# Calculated band gaps for crystals that contain zinc

For 11 crystals that contain zinc I calculated the band gaps with r2SCAN+rVV10, using the unnamed code, and collected the results in the table below. The crystal structures were relaxed beforehand with PBE, not with the method used for these values. The mean atomic mass is listed for reference. It is fixed by the composition, not computed.

| crystal | structure | band gap (eV) | mean atomic mass (u) |
|---|---|---|---|
| ZnAl2S4 | spinel | 2.9 | 35 |
| Zn2Al3InO8 | Cm | 2.6 | 32 |
| ZnSnBi2O6 | Cm | 2.2 | 70 |
| MgZnO2 | P3m1 | 2.2 | 30 |
| Zn2CrAl3S8 | R-3m | 1.8 | 37 |
| ZnCrAlS4 | Imma | 1.5 | 39 |
| Zn4Cd3HgSe8 | R3m | 0.8 | 89 |
| MnZnO2 | P1 | 0.5 | 38 |
| Zn4CdHg3Se8 | R3m | 0.3 | 100 |
| ZnNiSn8 | C222 | 0.0 | 107 |
| ZrHfZn2O6 | P4/mmm | 0.0 | 50 |

The mean band gap is 2.2 eV for the 4 crystals that contain aluminium and 0.9 eV for all the others. Looking down the columns, crystals with a larger band gap usually show a lower mean atomic mass. ZnSnBi2O6 and MnZnO2 go against the trend. The band gap is larger for ZnSnBi2O6 (2.2 eV versus 0.5 eV), but the mean atomic mass of ZnSnBi2O6 (70 u) is higher than that of MnZnO2 (38 u). Bear in mind that some of these crystals exist only on paper, and calculations of this kind cannot tell whether all of them can be made.